# The density of states near the Fermi level and Fermi velocity of crystals of space group R-3m

For this exercise, the density of states near the Fermi level and Fermi velocity of 11 crystals of space group R-3m were calculated with LDA, using FLEUR MaX-R8.1, and collected in the table below. Before these calculations, the crystal structures had been relaxed with PBEsol. We obtained the mean atomic mass from the formula of each crystal, not from the calculations.

```
crystal	DOS within 0.2 eV of the Fermi level (states/eV per atom)	mean Fermi velocity (×10⁵ m/s)	mean atomic mass (u)
MgZrAs2	0.21	6.1	66
Hf2AlN	0.33	5.1	99
Zr2PC	0.35	6.2	56
MgZrSb2	0.37	5.5	90
GaInTe2	0.43	9.3	110
MgZrBi2	0.44	4.8	133
NbInO2	0.49	5.1	60
AlCoCu2	0.77	3.2	53
PdIr	1.32	4.5	149
Pd	2.24	2.4	106
KDyTe2	4.25	0.2	114
```

When the crystals were compared by density of states near the Fermi level and by Fermi velocity, a higher density of states near the Fermi level was mostly matched by a lower Fermi velocity. One exception was GaInTe2. Its density of states near the Fermi level of 0.43 states/eV per atom was higher than the 0.33 states/eV per atom of Hf2AlN, but its Fermi velocity of 9.3 ×10⁵ m/s was higher than the 5.1 ×10⁵ m/s of Hf2AlN. Of all entries, GaInTe2 had the highest Fermi velocity (9.3 ×10⁵ m/s) and KDyTe2 the lowest Fermi velocity (0.2 ×10⁵ m/s). With only one element exchanged for its heavier group partner at each step, the Fermi velocity went down every time: MgZrAs2 6.1 ×10⁵ m/s, MgZrSb2 5.5 ×10⁵ m/s, MgZrBi2 4.8 ×10⁵ m/s.